For 9 sheets that contain tellurium, the table gives the density of states near the Fermi level and work function obtained from PBE calculations in Quantum ESPRESSO 7.5. The crystal structures had been relaxed with PBEsol before these calculations.

| crystal | DOS within 0.2 eV of the Fermi level (states/eV per atom) | work function (eV) |
|---|---|---|
| NbTeSe | 0.879 | 5.2 |
| NbTe2 | 1.137 | 5.0 |
| Ga2Te2Se | 0.382 | 5.0 |
| TaMoTe4 | 0.704 | 4.9 |
| ZrTe2 | 0.331 | 4.8 |
| HfVTe4 | 0.763 | 4.7 |
| TiVTe4 | 0.564 | 4.7 |
| ReMoTe4 | 0.357 | 4.4 |
| ReTeSe | 0.293 | 4.0 |

Crystals with a larger work function mostly have a higher density of states near the Fermi level as well. An exception is Ga2Te2Se against HfVTe4: Ga2Te2Se has the larger work function of the two (5.0 eV against 4.7 eV), yet its density of states near the Fermi level of 0.382 states/eV per atom is lower than that of HfVTe4 (0.763 states/eV per atom). Of all entries, NbTe2 shows the highest density of states near the Fermi level and ReTeSe the lowest, with 1.137 states/eV per atom and 0.293 states/eV per atom respectively.